**Computed minimum direct gaps for a set of crystals that contain titanium**

The table lists the minimum direct gaps of 17 crystals that contain titanium, calculated with PBE in Quantum ESPRESSO. All crystal structures had been relaxed with PBEsol before these calculations. Unlike the other columns, the mean atomic mass was derived from the chemical formula rather than from the calculations.

```
crystal             minimum direct gap (eV)  mean atomic mass (u)
TiSi3O8 (Cmmm)                        1.818                 21.68
TiO2 (P3_221)                         3.540                 26.62
CaTiO3 (Amm2)                         2.865                 27.19
Ti3GeO8 (Cm)                          2.660                 28.69
Ti3GeO8 (C2)                          3.630                 28.69
TiMnO3 (R-3)                          1.292                 30.16
TiGeO4 (P2_1)                         4.110                 30.75
ZrTiO4 (I4_1/a)                       3.347                 33.85
RbScTiO4 (I4mm)                       2.349                 34.61
BaCaTi2O6 (Pmm2)                      2.338                 36.91
K2TiCl6 (Fm-3m)                       2.124                 37.64
TiCu4S4 (I-42m)                       1.728                 47.81
HfTiO4 (R-3m)                         1.870                 48.39
ZrHf2TiO8 (P-42m)                     3.485                 52.01
ZrHf2TiO8 (C222)                      3.091                 52.01
Ba2HfTiO6 (P4/mmm)                    2.027                 59.70
ZrTiPb2O6 (I4mm)                      2.655                 64.95
```

Among these crystals, the minimum direct gap reached its maximum of 4.110 eV for TiGeO4 and its minimum of 1.292 eV for TiMnO3. Within this table, the minimum direct gap could not be predicted from the mean atomic mass. The crystals TiMnO3 and TiGeO4 had nearly the same mean atomic mass (30.16 u and 30.75 u) but clearly different values of minimum direct gap (1.292 eV and 4.110 eV).